This table brings together 9 crystals that contain zirconium and reports their minimum optical phonon frequency, elastic constant C13 and Young's modulus, which we compute with PBE in GPAW.

| crystal | structure | min. optical phonon at Γ (cm⁻¹) | C13 (GPa) | Young's modulus (GPa) |
|---|---|---|---|---|
| ZrTiN2 | P4/mmm | 218.8 | 115 | 410.94 |
| ZrTaB2 | R-3m | 182.3 | 144 | 304.73 |
| ZrGeO4 | I-4m2 | 151.5 | 128 | 150.42 |
| ZrSiS | P4/nmm | 129.9 | 77 | 212.58 |
| ZrAlC2 | P4/mmm | 111.2 | 114 | 258.63 |
| ZrO2 | P4_2/nmc | 75.5 | 52 | 131.65 |
| ZrMoTe8 | P422 | 57.7 | 11 | 52.05 |
| ZrHf3 | P-6m2 | 53.3 | 68 | 134.23 |
| ZrPbSeO2 | P4/mmm | -169.3 | 26 | 129.53 |

- On the whole, the elastic constant C13 grows with the Young's modulus: where the Young's modulus is higher, the elastic constant C13 is mostly higher too.
- Compare ZrAlC2 with ZrGeO4: the Young's modulus of ZrAlC2, 258.63 GPa, exceeds that of ZrGeO4, 150.42 GPa, yet the elastic constant C13 of ZrAlC2, 114 GPa, is lower than the 128 GPa of ZrGeO4.
- ZrTaB2 has the highest elastic constant C13 in the table, 144 GPa, and ZrMoTe8 the lowest, 11 GPa.

The table lists imaginary phonon frequencies as negative numbers. Any negative entry therefore marks a structure that is not stable in the form given.